**Calculated elastic constant C12, estimated Vickers hardness and mean nearest-neighbour distance of crystals of space group R3m that contain phosphorus**

This exercise uses 11 crystals of space group R3m that contain phosphorus. Their elastic constant C12, estimated Vickers hardness and mean nearest-neighbour distance come from calculations with PET-OMat-S in UPET 0.3.1.

```json
[
  {"crystal": "Al8SbAs2P5", "C12 (GPa)": 44.8, "estimated Vickers hardness (GPa)": 6.1, "mean nearest-neighbour distance (Å)": 2.4129},
  {"crystal": "Al3GaInP5", "C12 (GPa)": 46.6, "estimated Vickers hardness (GPa)": 6.6, "mean nearest-neighbour distance (Å)": 2.3955},
  {"crystal": "Al5Sb4P", "C12 (GPa)": 33.8, "estimated Vickers hardness (GPa)": 4.4, "mean nearest-neighbour distance (Å)": 2.5971},
  {"crystal": "AlGa2B2P5", "C12 (GPa)": 51.1, "estimated Vickers hardness (GPa)": 9.2, "mean nearest-neighbour distance (Å)": 2.1457},
  {"crystal": "AlGa3InP5", "C12 (GPa)": 42.9, "estimated Vickers hardness (GPa)": 6.6, "mean nearest-neighbour distance (Å)": 2.3955},
  {"crystal": "Ga7Sb3P4", "C12 (GPa)": 31.9, "estimated Vickers hardness (GPa)": 5.2, "mean nearest-neighbour distance (Å)": 2.4565},
  {"crystal": "In7As6P", "C12 (GPa)": 31.3, "estimated Vickers hardness (GPa)": 4.0, "mean nearest-neighbour distance (Å)": 2.6575},
  {"crystal": "Al7As3P4", "C12 (GPa)": 46.0, "estimated Vickers hardness (GPa)": 6.5, "mean nearest-neighbour distance (Å)": 2.4048},
  {"crystal": "Ga3In4P7", "C12 (GPa)": 39.5, "estimated Vickers hardness (GPa)": 5.4, "mean nearest-neighbour distance (Å)": 2.4585},
  {"crystal": "Al3B2P5", "C12 (GPa)": 49.6, "estimated Vickers hardness (GPa)": 9.0, "mean nearest-neighbour distance (Å)": 2.1407},
  {"crystal": "GaIn6As6P", "C12 (GPa)": 31.6, "estimated Vickers hardness (GPa)": 4.1, "mean nearest-neighbour distance (Å)": 2.6238}
]
```

Crystals with a higher estimated Vickers hardness mostly have a higher elastic constant C12 as well. The trend has exceptions. One is AlGa3InP5. Its estimated Vickers hardness is 6.6 GPa, above the 6.5 GPa of Al7As3P4. But its elastic constant C12, 42.9 GPa, is lower than the 46.0 GPa of Al7As3P4. Now group the crystals. Those that contain aluminium number 7. Their elastic constant C12 averages 45.0 GPa, against 33.6 GPa for the others. These calculations do not show whether all of these crystals can be made. Some exist only on paper.